Table of effective electron mass, density and effective hole mass for crystals of two elements

This table holds calculated effective electron mass, density and effective hole mass for 7 crystals of two elements. I ran the calculations in VASP at the r2SCAN+rVV10 level.

| crystal | electron mass (mₑ) | density (g/cm³) | hole mass (mₑ) |
|---|---|---|---|
| InSe (P6_3/mmc) | 0.1 | 5.42 | 0.22 |
| Bi2Te3 (R-3m) | 0.1 | 7.57 | 0.17 |
| GeO (Cmce) | 0.4 | 5.04 | 0.96 |
| Si3N4 (P6_3/m) | 0.5 | 3.21 | 1.00 |
| Na2S3 (Cmc2_1) | 0.5 | 2.29 | 1.67 |
| MoSe2 (P6_3/mmc) | 0.6 | 6.79 | 0.92 |
| Cs2S3 (Cmc2_1) | 0.6 | 3.59 | 3.19 |

Crystals with a larger effective hole mass mostly have a lower density. I note MoSe2 and InSe as one departure from the rule. The effective hole mass of MoSe2 (0.92 mₑ) is larger than that of InSe (0.22 mₑ), and still its density, 6.79 g/cm³, is higher than 5.42 g/cm³. No crystal here has a density above that of Bi2Te3 (7.57 g/cm³) or below that of Na2S3 (2.29 g/cm³).